# Calculated defect formation energy and gap between filled and empty levels of point defects in crystals that contain magnesium

The values of defect formation energy and gap between filled and empty levels in this table are calculated, not measured. They come from PBE runs in GPAW 26.7.0 for 7 point defects in crystals that contain magnesium.

\begin{tabular}{lrrrr}
\hline
crystal & crystal structure & defect & defect formation energy (eV) & gap between filled and empty levels (eV) \\
\hline
MgZn2O3 & P3m1 & Mg vacancy, +0.75\% biaxial strain in the (0001) plane, cell of 23 atoms & 7.863 & 0.0 \\
CaMgH4 & P2\_1/m & Ca vacancy, cell of 23 atoms & 3.298 & 2.3 \\
MgGeP2 & I-42d & Ge vacancy, cell of 31 atoms & 2.764 & 0.9 \\
MgZn3Se2S2 & P3m1 & Se interstitial, cell of 33 atoms & 1.948 & 1.5 \\
MgO & rock salt & O vacancy, cell of 31 atoms & 1.249 & 3.0 \\
MgSnP2 & I-42d & Mg-on-Sn antisite, cell of 32 atoms & 1.223 & 0.0 \\
Mg2Si & antifluorite & Li interstitial, cell of 25 atoms & 0.030 & 0.0 \\
\hline
\end{tabular}

The gap between filled and empty levels and the defect formation energy show no clear relation in this table.